The table below lists the distance to the site's neighbours and change in volume per atom of 14 bismuth-doped crystals, all calculated with r2SCAN in VASP.

| crystal | crystal structure | defect | mean distance to neighbours (Å) | change in volume (%) |
|---|---|---|---|---|
| Pb7Se2S5 | P-1 | Bi-doped, cell of 28 atoms | 2.9088 | −0.2 |
| MgCd2Hg2Te5 | I-4m2 | Bi-doped, cell of 30 atoms | 2.8314 | 0.5 |
| Hf4CoIr3Sb4 | P-43m | Bi-doped, cell of 24 atoms | 2.9809 | 0.7 |
| Sn2PbTeSe2 | P2_1 | Bi-doped, cell of 24 atoms | 3.2188 | 1.1 |
| Hf4TiC2N3 | R3m | Bi-doped, cell of 30 atoms | 2.4440 | 2.6 |
| HfTi3C3N | R3m | Bi-doped, cell of 32 atoms | 2.3834 | 2.7 |
| Cs2TaCl6 | Fm-3m | Bi-doped, cell of 36 atoms | 2.7146 | 2.9 |
| Hf2TiNbN4 | P2/m | Bi-doped, cell of 32 atoms | 2.3334 | 2.9 |
| SiGe4Sn | P3m1 | Bi-doped, cell of 24 atoms | 2.7800 | 3.7 |
| SrCuO2 | P4/mmm | Bi-doped, cell of 32 atoms | 2.1806 | 3.8 |
| IrRuO4 | P-42_1m | Bi-doped, cell of 24 atoms | 2.1266 | 4.5 |
| ZrTiO4 | P2/c | Bi-doped, cell of 24 atoms | 2.3744 | 4.9 |
| ZrGe3O8 | Immm | Bi-doped, cell of 24 atoms | 2.1562 | 6.7 |
| VO2 | Pnma | Bi-doped, cell of 24 atoms | 2.3384 | 11.1 |

As a rule, a larger change in volume per atom tends to come with a smaller distance to the site's neighbours in this table, though not in every case. An exception appears with Bi-doped SiGe4Sn and Bi-doped HfTi3C3N. Although Bi-doped SiGe4Sn has the larger change in volume per atom (3.7 % against 2.7 %), its distance to the site's neighbours of 2.7800 Å is larger than the 2.3834 Å of Bi-doped HfTi3C3N. The mean distance to the site's neighbours is 2.2352 Å for the 5 crystals that contain oxygen and 2.7328 Å for those that do not. Reading down the distance to the site's neighbours column, Bi-doped Sn2PbTeSe2 has the largest value at 3.2188 Å, and Bi-doped IrRuO4 has the smallest at 2.1266 Å.